### On the density and Fermi velocity of crystals of two elements

Calculations with AM05 in VASP 6.6.1 yield the density and Fermi velocity of 12 crystals of two elements, which the table collects. Only the mean atomic mass comes from the formula. It is not an outcome of the calculations.

```
crystal    structure  density (g/cm³)  mean Fermi velocity (×10⁵ m/s)  mean atomic mass (u)
GaP        rock salt             5.11                             8.3                 50.35
MoC      zinc blende             7.20                             3.9                 53.98
MoN          WC type             9.27                             6.5                 54.98
TiGe       NiAs type             5.76                             2.9                 60.25
AlRh       CsCl type             8.24                             5.7                 64.95
CuSe     zinc blende             5.96                             5.4                 71.26
LaGa2         P6/mmm             6.68                             4.5                 92.79
PtSi     zinc blende             9.57                             9.6                111.58
TiAu       CsCl type            12.25                             2.7                122.42
WMo        CsCl type            15.03                             6.1                139.90
RhBi       NiAs type            12.62                             6.5                155.94
YPb3      Cu3Au type            10.59                             6.5                177.63
```

- The density and the mean atomic mass mostly rise together: crystals with a higher density usually show a higher mean atomic mass.
- The tendency does not hold for MoN and CuSe. Although MoN has a higher density (9.27 g/cm³, compared with 5.96 g/cm³), its mean atomic mass is lower: 54.98 u against 71.26 u.
- Although the atoms of CuSe are heavier, it is the less dense of the two because they take up more room: 19.85 Å³ per atom against 9.85 Å³ for MoN.
- The highest density in the table belongs to WMo, the lowest density to GaP.